Calculated Fermi velocity and density of states near the Fermi level of crystals that contain aluminium

Listed here are 8 crystals that contain aluminium with their Fermi velocity and density of states near the Fermi level. The values were calculated with PBEsol, using GPAW. The geometries were taken from an earlier relaxation with PBE. The mean atomic mass requires no calculation beyond the formula itself.

```
crystal,mean atomic mass (u),mean Fermi velocity (×10⁵ m/s),DOS within 0.2 eV of the Fermi level (states/eV per atom)
AlCu (WC type),45.26,8.29,0.24
Al3Ni (Imm2),34.91,6.97,0.40
TaAlCoCu (P4mm),82.60,3.50,0.66
TaAl (Cmmm),103.97,5.63,0.36
AlNiCu (P3m1),49.74,4.76,0.56
AlRu (CsCl type),64.03,5.49,0.81
Al3Ni (Cu3Au type),34.91,6.95,0.49
AlGaBiN (Pmm2),79.92,6.44,0.40
```

On the whole, the Fermi velocity is lower where the density of states near the Fermi level is higher. The tendency does not hold for Al3Ni (Cu3Au type) and TaAl. With a density of states near the Fermi level of 0.49 states/eV per atom, Al3Ni (Cu3Au type) exceeds TaAl (0.36 states/eV per atom), while its Fermi velocity of 6.95 ×10⁵ m/s is higher than the 5.63 ×10⁵ m/s of TaAl. The density of states near the Fermi level ranges from 0.24 states/eV per atom for AlCu to 0.81 states/eV per atom for AlRu.